Films with (10-10) faces: electron affinity, minimum direct gap and ionisation energy

Values of electron affinity, minimum direct gap and ionisation energy for 9 films with (10-10) faces are given below. They were calculated with CP2K at the PBEsol level.

```
crystal,crystal structure,film,electron affinity (eV),minimum direct gap (eV),ionisation energy (eV)
Sc4Al2Ga3N9(10-10),–,"8 Å, Al at the surface",4.73,0.75,5.371
Ga5InN6(10-10),P31m,14.6 Å,4.65,1.42,6.078
Mg2Zn3SnO6(10-10),–,"10 Å, Sn at the surface",4.25,1.25,5.287
CdPbSe2(10-10),P6_3mc,7.3 Å,4.02,1.32,5.311
ZnS(10-10),wurtzite,13.1 Å,3.80,2.19,5.984
ZnTe(10-10),wurtzite,14.8 Å,3.35,1.49,4.847
SiC(10-10),P6_3mc,"8.0 Å, H-capped",2.16,2.85,5.010
Cs5RbCl6(10-10),P-3m1,8.4 Å,1.90,3.50,5.336
BaCa2F6(10-10),P-3m1,10.5 Å,1.14,5.97,6.953
```

Sc4Al2Ga3N9(10-10) and BaCa2F6(10-10) mark the two ends of the electron affinity range. The value is 4.73 eV for Sc4Al2Ga3N9(10-10) and 1.14 eV for BaCa2F6(10-10). Crystals with a larger minimum direct gap mostly have a smaller electron affinity. Ga5InN6(10-10) and Mg2Zn3SnO6(10-10) go against this tendency. Ga5InN6(10-10) has the larger minimum direct gap of the two (1.42 eV against 1.25 eV). Yet its electron affinity is larger: 4.65 eV against 4.25 eV.